Films with (001) faces that contain copper: surface energy and mean nearest-neighbour distance

For 20 films with (001) faces that contain copper, the surface energy and mean nearest-neighbour distance were calculated with EAM using LAMMPS, and the results are collected in the table below.

```
crystal,crystal structure,film,surface energy (J/m²),mean nearest-neighbour distance (Å)
Al2Cu(001),Immm,4.1 Å,1.2,2.61
CuAg(001),P4/nmm,21.5 Å,0.9,2.61
Ni2Cu3(001),C2/m,10.6 Å,2.8,2.48
Ni3CuPt2(001),P2/m,6.2 Å,2.6,2.49
Al2Cu2Pt(001),C2/m,17.8 Å,1.7,2.60
Al5Cu(001),P2/m,6.7 Å,0.9,2.66
TiCu2(001),Cmcm,6.5 Å,1.6,2.56
Co2Ni2Cu(001),Immm,12.4 Å,2.3,2.48
Ti2AlCu(001),P2_1/m,22.5 Å,1.6,2.66
CoCu2(001),I4/mmm,11.0 Å,1.5,2.52
Co2Cu3(001),Immm,12.6 Å,2.3,2.50
NiCu4(001),C2/m,10.9 Å,2.3,2.51
AlCu(001),Pmmn,10.3 Å,1.2,2.51
TiCu(001),P4/nmm,5.9 Å,1.8,2.59
Al2CuAg2(001),C2/m,9.3 Å,1.2,2.75
Co2NiCu2(001),Immm,12.4 Å,2.3,2.49
Cu(001),fcc,10.7 Å,1.3,2.54
NiCu(001),P4/nmm,21.1 Å,2.2,2.52
Cu6Ag(001),C2/m,17.2 Å,1.7,2.54
AlCu3(001),Pmmn,13.7 Å,1.4,2.51
```

A similar mean nearest-neighbour distance does not imply a similar surface energy. For Co2Cu3(001) and AlCu(001) the mean nearest-neighbour distances are 2.50 Å and 2.51 Å, whereas the surface energies are 2.3 J/m² and 1.2 J/m². As the mean nearest-neighbour distance becomes larger, the surface energy mostly becomes lower, with some exceptions.

The trend does not hold everywhere. Compare Al2Cu2Pt(001) and AlCu(001), with a mean nearest-neighbour distance of 2.60 Å and 2.51 Å respectively. Although Al2Cu2Pt(001) has the larger mean nearest-neighbour distance, its surface energy of 1.7 J/m² is higher than the 1.2 J/m² found for AlCu(001). Comparing TiCu(001) with AlCu3(001) gives another counter-example: the mean nearest-neighbour distance of TiCu(001) is 2.59 Å and that of AlCu3(001) is 2.51 Å, so TiCu(001) has the larger mean nearest-neighbour distance, but its surface energy is higher, at 1.8 J/m² against 1.4 J/m². Averaged over the 6 crystals that contain nickel, the surface energy is 2.4 J/m². The remaining crystals average 1.4 J/m².